### Band gap and mean nearest-neighbour distance of crystals of space group P6_3mc: calculated values

The table lists the calculated band gap and mean nearest-neighbour distance of 10 crystals of space group P6_3mc. All values were obtained with r2SCAN+D3(BJ) in VASP 6.6.1.

| crystal | band gap (eV) | mean nearest-neighbour distance (Å) |
|---|---|---|
| Al2TeSe | 1.251 | 2.54 |
| ZrTeSe | 0.242 | 2.77 |
| HgS | 0.000 | 2.56 |
| SnO2 | 2.399 | 2.09 |
| HfS2 | 1.454 | 2.53 |
| ZrS2 | 1.280 | 2.56 |
| TiS2 | 0.243 | 2.42 |
| GeSiC2 | 2.677 | 1.90 |
| NbBiC2 | 0.554 | 2.12 |
| GaTlTeSe | 0.000 | 2.64 |

Crystals with a larger mean nearest-neighbour distance tend to have a smaller band gap. Compared with TiS2, ZrS2 has a larger mean nearest-neighbour distance (2.56 Å against 2.42 Å) but a band gap that is larger (1.280 eV against 0.243 eV). This pair runs against the tendency.

For HgS and HfS2, the mean nearest-neighbour distance nearly coincides (2.56 Å, 2.53 Å), while the band gap separates them (0.000 eV, 1.454 eV). Replacing one element by the next one down its group gives the series TiS2 0.243 eV, ZrS2 1.280 eV, HfS2 1.454 eV. The band gap increases at each step.